### Density of states near the Fermi level, density, Fermi velocity and volume per atom for crystals of the CsCl type

Calculated density of states near the Fermi level, density, Fermi velocity and volume per atom of 12 crystals of the CsCl type are given below. Method: PBEsol+U. Program: VASP.

| crystal | DOS within 0.2 eV of the Fermi level (states/eV per atom) | density (g/cm³) | mean Fermi velocity (×10⁵ m/s) | volume per atom (Å³) |
|---|---|---|---|---|
| CdAg | 0.2 | 10.1 | 15.63 | 18.2 |
| MgCd | 0.3 | 5.5 | 12.48 | 20.6 |
| LaAg | 1.1 | 7.8 | 4.62 | 26.4 |
| GdCu | 0.9 | 8.9 | 4.62 | 20.7 |
| GdAg | 1.0 | 9.4 | 4.60 | 23.5 |
| ScAl | 0.4 | 3.2 | 4.49 | 18.7 |
| GdCd | 0.7 | 8.7 | 3.99 | 25.7 |
| ThLa | 2.0 | 9.6 | 3.60 | 31.9 |
| ThY | 1.5 | 8.6 | 3.53 | 30.8 |
| ThGd | 1.8 | 10.5 | 3.47 | 30.9 |
| MgSc | 1.2 | 2.5 | 3.06 | 22.6 |
| TiAl | 1.2 | 4.0 | 2.72 | 15.7 |

Crystals with a larger volume per atom mostly have a higher density of states near the Fermi level as well. The tendency does not hold for GdCd and TiAl. Although the volume per atom of GdCd (25.7 Å³) is larger than that of TiAl (15.7 Å³), its density of states near the Fermi level (0.7 states/eV per atom) is lower than that of TiAl (1.2 states/eV per atom). Crystals that contain thorium (3 of them) average 31.2 Å³ in volume per atom. The remaining crystals average 21.3 Å³.